Table of band gap, lattice parameter a and density for crystals of space group P-4m2 that contain oxygen

This entry collects band gap, lattice parameter a and density for 7 crystals of space group P-4m2 that contain oxygen. The values come from LDA calculations carried out in the unnamed code. Unlike the other columns, the mean atomic mass is fixed by the formula and was not calculated.

| crystal | mean atomic mass (u) | band gap (eV) | a (Å) | density (g/cm³) |
|---|---|---|---|---|
| Hf3GeO8 | 61.3 | 1.2 | 3.48 | 9.76 |
| HfVO4 | 48.9 | 0.0 | 3.42 | 8.37 |
| ZrHf3O8 | 62.9 | 4.3 | 3.54 | 9.78 |
| Cr2SeO | 49.7 | 0.0 | 3.21 | 5.62 |
| Zr3HfO8 | 48.3 | 4.0 | 3.55 | 7.47 |
| ZrTiO4 | 33.8 | 2.4 | 3.45 | 5.58 |
| LuTaO4 | 70.0 | 2.0 | 3.50 | 10.87 |

Crystals with a larger lattice parameter a generally have a larger band gap as well, though not without exception. Hf3GeO8 does not follow this pattern: its lattice parameter a is larger than that of ZrTiO4 (3.48 Å against 3.45 Å), yet its band gap is smaller (1.2 eV against 2.4 eV).

Crystals that contain zirconium, of which there are 3, have a mean lattice parameter a of 3.51 Å. The rest average 3.40 Å. Of the crystals listed, Zr3HfO8 has the largest lattice parameter a (3.55 Å) and Cr2SeO the smallest (3.21 Å).